For 7 point defects in crystals that contain carbon, we calculated the distance to the site's neighbours and change in volume per atom with rVV10, using the unnamed code. The results are collected in the following table.

```
crystal  crystal structure                                             defect  mean distance to neighbours (Å)  change in volume (%)
C                     R-3m                          N-doped, cell of 64 atoms                            1.415                  -0.1
HgCN2               P2_1/c                         As-doped, cell of 32 atoms                            1.905                   7.3
B2TeC                  R3m                         Se-doped, cell of 28 atoms                            2.005                  -1.5
SnC                 P6_3mc  6.25% V, +0.8% biaxial strain in the (0001) plane                            2.035                  -0.8
GeSn6C5               P3m1                                           16.7% Ga                            2.108                  -3.7
Ti2Te2C             I4/mmm                         As-doped, cell of 25 atoms                            2.617                  -1.1
SrC2                I4/mmm                          Y-doped, cell of 24 atoms                            2.757                  -4.5
```

Of all crystals here, N-doped C comes out with the smallest distance to the site's neighbours, 1.415 Å. At the other end is Y-doped SrC2, with 2.757 Å. On the whole, a larger change in volume per atom tends to come with a smaller distance to the site's neighbours. As-doped HgCN2 and N-doped C go against this tendency. With a change in volume per atom of 7.3 %, As-doped HgCN2 is above N-doped C (-0.1 %), while the distance to the site's neighbours of As-doped HgCN2, 1.905 Å, is larger than that of N-doped C, 1.415 Å.